Results for hydrogen interstitials in crystals that contain nitrogen: maximum atomic spin moment, gap between filled and empty levels, defect formation energy and maximum shift of a host atom

The table lists the maximum atomic spin moment, gap between filled and empty levels, defect formation energy and maximum shift of a host atom of 9 hydrogen interstitials in crystals that contain nitrogen, as calculated with PBE in VASP 6.6.1.

| crystal | crystal structure | defect | max. spin moment of an atom (μB) | gap between filled and empty levels (eV) | defect formation energy (eV) | max. shift of a host atom (Å) |
|---|---|---|---|---|---|---|
| Al5GaN6 | R3 | H interstitial, cell of 49 atoms | 0.26 | 0.2 | 3.21 | 0.51 |
| YSc2Al2N5 | C2/m | H interstitial, cell of 31 atoms | 0.11 | 0.0 | 2.31 | 0.17 |
| Ge3Sn3N8 | P-6 | H interstitial, cell of 29 atoms | 0.35 | 0.4 | 2.30 | 0.02 |
| AlN | wurtzite | H interstitial, cell of 49 atoms | 0.18 | 0.3 | 3.78 | 0.53 |
| Al2GaN3 | Cm | H interstitial, cell of 25 atoms | 0.23 | 0.0 | 3.35 | 0.42 |
| BN | wurtzite | H interstitial, cell of 37 atoms | 0.34 | 1.1 | 5.26 | 0.39 |
| GaAl3N4 | Pmc2_1 | H interstitial, cell of 33 atoms | 0.26 | 0.0 | 3.22 | 0.53 |
| Si3GeSn2N8 | Pm | H interstitial, cell of 29 atoms | 0.14 | 0.0 | 0.44 | 0.49 |
| Si2CN4 | Aea2 | H interstitial, cell of 29 atoms | 0.29 | 0.6 | 2.71 | 0.26 |

The mean gap between filled and empty levels is 0.1 eV for the 5 crystals that contain aluminium and 0.5 eV for the others. In most cases, the crystals with a larger maximum atomic spin moment are also those with a larger gap between filled and empty levels. An exception is found in the H interstitial in GaAl3N4 and the H interstitial in AlN: although the maximum atomic spin moment of the H interstitial in GaAl3N4 is larger (0.26 μB against 0.18 μB), its gap between filled and empty levels is smaller than that of the H interstitial in AlN (0.0 eV against 0.3 eV).

All defects considered are neutral. Their energies are given for atoms exchanged with the pure elements.